Using LDA within VASP, we calculated the formation energy, effective hole mass and minimum direct gap of 8 crystals that contain zirconium. The results are collected in the table.

\begin{tabular}{lrrrr}
\hline
crystal & structure & formation energy (eV/atom) & hole mass (mₑ) & minimum direct gap (eV) \\
\hline
ZrHfNi2Sn2 & R3m & -0.7569 & 0.59 & 0.9 \\
Cs2ZrI5Br & I4mm & -1.6806 & 0.59 & 1.5 \\
ZrTi3O8 & Cmmm & -3.5167 & 2.40 & 2.0 \\
ZrTi2Pb3O9 & Cm & -2.7292 & 0.50 & 2.3 \\
Sr3ZrTi2O9 & Cmmm & -3.6040 & 1.27 & 2.4 \\
ZrTiO4 & I-4m2 & -3.6048 & 2.55 & 2.5 \\
ZrSnPb2O6 & P4mm & -2.2903 & 0.64 & 2.6 \\
Zr2HfTiO8 & Pmm2 & -3.7450 & 1.53 & 2.8 \\
\hline
\end{tabular}

Among the crystals considered, ZrHfNi2Sn2 has the highest formation energy (-0.7569 eV/atom), while Zr2HfTiO8 has the lowest (-3.7450 eV/atom). Crystals with a larger minimum direct gap tend to have a lower formation energy. This tendency is not without exceptions. Although ZrSnPb2O6 has the larger minimum direct gap (2.6 eV against 2.0 eV for ZrTi3O8), its formation energy of -2.2903 eV/atom is higher than that of ZrTi3O8, -3.5167 eV/atom. The mean formation energy is -3.4399 eV/atom for the 5 crystals that contain titanium and -1.5759 eV/atom for all others.